# Films with (110) faces: electron affinity, minimum direct gap and ionisation energy

The table below lists electron affinity, minimum direct gap and ionisation energy for 9 films with (110) faces, calculated with HSE06@PBE in GPAW 26.7.0. The structures used were those relaxed previously with r2SCAN, a separate method.

| crystal | crystal structure | film | electron affinity (eV) | minimum direct gap (eV) | ionisation energy (eV) |
|---|---|---|---|---|---|
| SiGe(110) | zinc blende | 15.7 Å, H-capped | 3.287 | 1.5 | 4.7 |
| GaAs(110) | zinc blende | 14.3 Å | 3.887 | 1.6 | 5.3 |
| LiF(110) | rock salt | 12.9 Å | 0.912 | 8.0 | 9.0 |
| AlN(110) | zinc blende | 6.2 Å | 2.857 | 4.0 | 6.6 |
| Na2Se(110) | antifluorite | 19.3 Å | 2.429 | 2.9 | 5.3 |
| RbNaF2(110) | P4/mmm | 10.6 Å | 0.781 | 6.4 | 7.2 |
| C(110) | diamond | 5.0 Å, H-capped | 0.888 | 3.2 | 4.1 |
| ZnTe(110) | zinc blende | 17.5 Å | 3.282 | 2.3 | 5.6 |
| AgInTe2(110) | I-42d | 9.1 Å | 3.887 | 1.8 | 5.7 |

Among these crystals the ionisation energy is highest for LiF(110) (9.0 eV) and lowest for C(110) (4.1 eV). The data show that a larger minimum direct gap is usually found alongside a higher ionisation energy. One departure from this concerns AgInTe2(110) and C(110). Although the ionisation energy of AgInTe2(110) is higher, at 5.7 eV against 4.1 eV, its minimum direct gap is smaller, at 1.8 eV against 3.2 eV.